Calculated band gaps for crystals that contain indium

We look at 15 crystals that contain indium. Their band gaps were calculated with r2SCAN. The code was VASP. The crystal structures were relaxed beforehand with PBE. Mean atomic mass comes from the formula alone. No calculation is needed.

```
crystal,structure,band gap (eV),mean atomic mass (u)
GaInO3,R3c,2.13,46.5
Al2GaIn2N5,R3m,1.09,42.3
Ga3In4As7,R3m,0.00,85.2
LaAlInAu3,P2/m,0.00,145.3
GaInCu2O4,P-6m2,0.62,47.0
InAlN2,Cm,1.52,42.5
InCuTe2,I-42d,0.30,108.4
Y2ScInN4,R3m,1.27,49.2
InAlN2,I-42d,1.72,42.5
InAuSn8,C222,0.00,126.1
In3Cu4Sn,Pmm2,0.00,89.7
InAlN2,Pna2_1,1.94,42.5
GaIn3Sb2As2,R3m,0.00,100.9
Sc4InN5,R-3m,0.87,36.5
In6Sb5As,P-4m2,0.00,114.4
```

Crystals with a larger band gap mostly have a lower mean atomic mass. GaInO3 and Sc4InN5 are one exception. The band gap of GaInO3 is larger (2.13 eV against 0.87 eV). But its mean atomic mass is higher (46.5 u against 36.5 u). Consider the 6 crystals that contain nitrogen. On average their band gap is 1.40 eV. The remaining crystals average 0.34 eV.